### Calculated lattice parameter a and density of states near the Fermi level of crystals with the Heusler structure

For 10 crystals with the Heusler structure, the lattice parameter a and density of states near the Fermi level were calculated with PBEsol using VASP, and the results are collected in the table below.

```
crystal  a (Å)  DOS within 0.2 eV of the Fermi level (states/eV per atom)
CdAg2Pb   6.92                                                        0.3
TmInAg2   6.89                                                        2.6
TmInAu2   6.88                                                        2.5
LuInAg2   6.79                                                        0.3
TmInCu2   6.53                                                        2.5
Ni2AuPb   6.21                                                        0.6
VCo2Sn    5.94                                                        1.2
TiZn2Ni   5.92                                                        0.5
TiNi2B    5.47                                                        0.7
ZnCo2C    5.32                                                        0.7
```

As one element is replaced by its heavier group neighbours (TmInCu2 2.5 states/eV per atom, TmInAg2 2.6 states/eV per atom, TmInAu2 2.5 states/eV per atom), the density of states near the Fermi level shows no monotonic trend. There is no evident relation in this table between the density of states near the Fermi level of a crystal and its lattice parameter a.